## Calculated maximum instantaneous d-shell moment and maximum lasting d-shell moment in crystals of space group Imm2

Here 9 crystals of space group Imm2 are listed with maximum instantaneous d-shell moment and maximum lasting d-shell moment. These values were calculated in w2dynamics with PBEsol+DMFT. Before these calculations, all structures were relaxed with r2SCAN. The calculations assume a paramagnet at 600 K. No calculation enters the mean atomic mass. It is fixed by the composition.

```
crystal         max. instantaneous moment of a d shell (μB)  max. lasting moment of a d shell (μB)  mean atomic mass (u)
NaLi2Lu3Rh3Sb3                                         1.13                                  0.000                   103
Fe2Ni4Ir3                                              2.55                                  2.145                   103
BaSrRu2O6                                              1.83                                  1.153                    52
HfTiS2                                                 1.58                                  0.084                    73
InFe6Pb5                                               2.45                                  2.044                   124
Mn2CdSe2S                                              4.83                                  4.807                    69
TiWSi2O8                                               1.44                                  0.925                    35
ZrMo2CN2                                               1.74                                  0.162                    54
TaNbAs2                                                1.73                                  0.065                   106
```

The table shows a tendency. As the maximum lasting d-shell moment grows, the maximum instantaneous d-shell moment mostly grows as well. Compare TiWSi2O8 with TaNbAs2. The maximum lasting d-shell moment of TiWSi2O8 is larger: 0.925 μB against 0.065 μB. The maximum instantaneous d-shell moment of TiWSi2O8 is smaller: 1.44 μB against 1.73 μB. At 4.807 μB, Mn2CdSe2S has the largest maximum lasting d-shell moment in the table. At the other end stands NaLi2Lu3Rh3Sb3, with 0.000 μB.